Calculated volume per atom, minimum direct gap and formation energy of crystals of space group P6_3/mmc

We report here the volume per atom, minimum direct gap and formation energy of 8 crystals of space group P6_3/mmc. Each value comes from an r2SCAN calculation run in VASP 6.6.1.

| crystal | volume per atom (Å³) | minimum direct gap (eV) | formation energy (eV/atom) |
|---|---|---|---|
| LaAlO3 | 13.513 | 4.0 | −3.39 |
| Ba3SrNb2O9 | 16.640 | 3.9 | −3.22 |
| Zr2SN2 | 14.594 | 2.0 | −2.03 |
| Li2S | 15.582 | 4.3 | −1.36 |
| SnO2 | 28.789 | 2.4 | −1.35 |
| Ba3SbN | 33.270 | 1.1 | −1.11 |
| NaS | 21.753 | 1.7 | −1.03 |
| SrAl2As2 | 24.783 | 1.2 | −0.82 |

The largest volume per atom in the table belongs to Ba3SbN, at 33.270 Å³, and the smallest to LaAlO3, at 13.513 Å³. There is a general tendency for the formation energy to be higher in crystals whose volume per atom is larger. An exception is found in SnO2 and NaS. The volume per atom is 28.789 Å³ for SnO2 and 21.753 Å³ for NaS, so SnO2 has the larger volume per atom, while its formation energy, −1.35 eV/atom, is lower than that of NaS, −1.03 eV/atom.